Crystals that contain fluorine, calculated maximum atomic spin moment and band gap

For 11 crystals that contain fluorine, the table lists maximum atomic spin moment and band gap as calculated at the r2SCAN level in VASP. The crystal structures were relaxed beforehand with PBEsol. Note on the table: the mean atomic mass is taken from the formula and is not a calculated quantity. I cannot tell from these calculations whether every crystal listed can be made, and some are known only on paper.

```
crystal	structure	max. spin moment of an atom (μB)	band gap (eV)	mean atomic mass (u)
Cu2AgF3	P-3m1	0.162	0.00	48.7
Cu2OF2	I4_1/amd	0.695	0.90	36.2
Ni2NF	R3m	0.726	0.00	37.6
TiInF4	P-43m	0.898	0.00	39.8
Co2NF	R3m	2.040	0.00	37.7
Sr2MnAlO5F	Pmmm	2.732	0.00	35.6
Cs2MnHgF6	Fm-3m	2.887	1.28	63.5
FeF2	rutile	3.683	1.21	31.3
MnPbAsF	P4/nmm	3.792	0.50	89.0
K3FeF6	Fm-3m	4.268	2.70	28.7
RbMnF3	cubic perovskite	4.572	3.74	39.5
```

Where the band gap is larger, the maximum atomic spin moment tends to be larger too. Cu2OF2 and Sr2MnAlO5F go against this: Cu2OF2 has the larger band gap of the two (0.90 eV against 0.00 eV), yet its maximum atomic spin moment is smaller (0.695 μB against 2.732 μB).